The table below gives the mean nearest-neighbour distance and surface energy of 10 films that contain nickel, all calculated with SevenNet-0 in SevenNet 0.13.0.

```
crystal          crystal structure    film  mean nearest-neighbour distance (Å)  surface energy (J/m²)
FeNiB2(010)                 Pmn2_1   5.1 Å                               1.9358                    1.6
Co2Ni(0001)              CdI2 type  12.0 Å                               2.4845                    1.9
Al3NiPtRh(110)                P4mm   6.2 Å                               2.5161                    1.3
TiNiGe2(100)                Pmn2_1   5.8 Å                               2.4718                    1.1
AlCo2Ni(100)                I4/mmm   7.1 Å                               2.4447                    2.1
Fe2CoNi(010)                    Cm   6.3 Å                               2.4157                    2.4
Fe4Ni(010)                    Fmmm   8.0 Å                               2.4326                    1.5
NiSi(100)                     Pnma  12.8 Å                               2.2970                    1.7
Al2GaNi2(11-20)               P3m1   4.0 Å                               2.4187                    1.2
CoNi(110)                   P4/mmm   8.6 Å                               2.4517                    2.1
```

The mean nearest-neighbour distance is largest for Al3NiPtRh(110), at 2.5161 Å, and smallest for FeNiB2(010), at 1.9358 Å. As far as this table goes, knowing the mean nearest-neighbour distance of a crystal tells you little about its surface energy. Although Fe2CoNi(010) and Fe4Ni(010) share nearly the same mean nearest-neighbour distance, 2.4157 Å against 2.4326 Å, the surface energy of Fe2CoNi(010) is 2.4 J/m² and that of Fe4Ni(010) is 1.5 J/m², a clear difference.